This table collects PBEsol results for the density, formation energy and mean nearest-neighbour distance of 18 crystals that contain gallium. I performed the calculations with VASP 6.6.1. Unlike the other columns, the mean atomic mass requires no calculation and is derived from the formula alone.

| crystal | structure | density (g/cm³) | formation energy (eV/atom) | mean atomic mass (u) | mean nearest-neighbour distance (Å) |
|---|---|---|---|---|---|
| LaGaPb | P6_3/mmc | 8.61 | -0.49 | 139 | 2.9400 |
| GaTlSe2 | I4/mcm | 7.10 | -0.53 | 108 | 2.6303 |
| CaGaAgSb2 | P3m1 | 5.86 | -0.34 | 92 | 2.7988 |
| Ga3In2As5 | I-4m2 | 5.44 | -0.25 | 81 | 2.5002 |
| Al3Ga2In5As10 | Pm | 5.05 | -0.27 | 77 | 2.5042 |
| Ga4Mo | Immm | 7.38 | 0.06 | 75 | 2.4426 |
| GaCuSe2 | P4/mmm | 6.79 | -0.26 | 73 | 2.5887 |
| Ga4As2PN | Aem2 | 5.29 | -0.31 | 59 | 2.1495 |
| AlGa5As3P3 | Cm | 4.48 | -0.37 | 58 | 2.3809 |
| Cs4NaLiGa2Cl12 | R3m | 3.47 | -1.70 | 56 | 2.6418 |
| Ga2InN3 | C2/m | 7.74 | -0.01 | 49 | 2.1227 |
| Al2Ga5InP8 | Cm | 3.82 | -0.40 | 48 | 2.3656 |
| AlGa5P6 | R3 | 3.85 | -0.42 | 47 | 2.3535 |
| GaCuO2 | Cmmm | 5.55 | -1.17 | 41 | 1.9111 |
| GaAlP2 | P2/m | 3.19 | -0.28 | 40 | 2.2953 |
| Al2GaInN4 | Pm | 5.15 | -0.86 | 37 | 1.9266 |
| Sc4GaN5 | I4/mmm | 4.87 | -1.68 | 32 | 2.1782 |
| Al5GaN6 | C2/m | 4.72 | -1.20 | 24 | 2.0161 |

Of all entries, LaGaPb has the largest mean nearest-neighbour distance (2.9400 Å) and GaCuO2 the smallest (1.9111 Å). A larger mean nearest-neighbour distance mostly goes along with a higher mean atomic mass in this set. An exception is found for Cs4NaLiGa2Cl12 and Ga3In2As5: the mean nearest-neighbour distance of Cs4NaLiGa2Cl12 is larger (2.6418 Å against 2.5002 Å), yet its mean atomic mass is lower (56 u against 81 u). For GaTlSe2 and Cs4NaLiGa2Cl12, the mean atomic masses (108 u and 56 u) differ clearly, although the mean nearest-neighbour distances (2.6303 Å and 2.6418 Å) are nearly the same.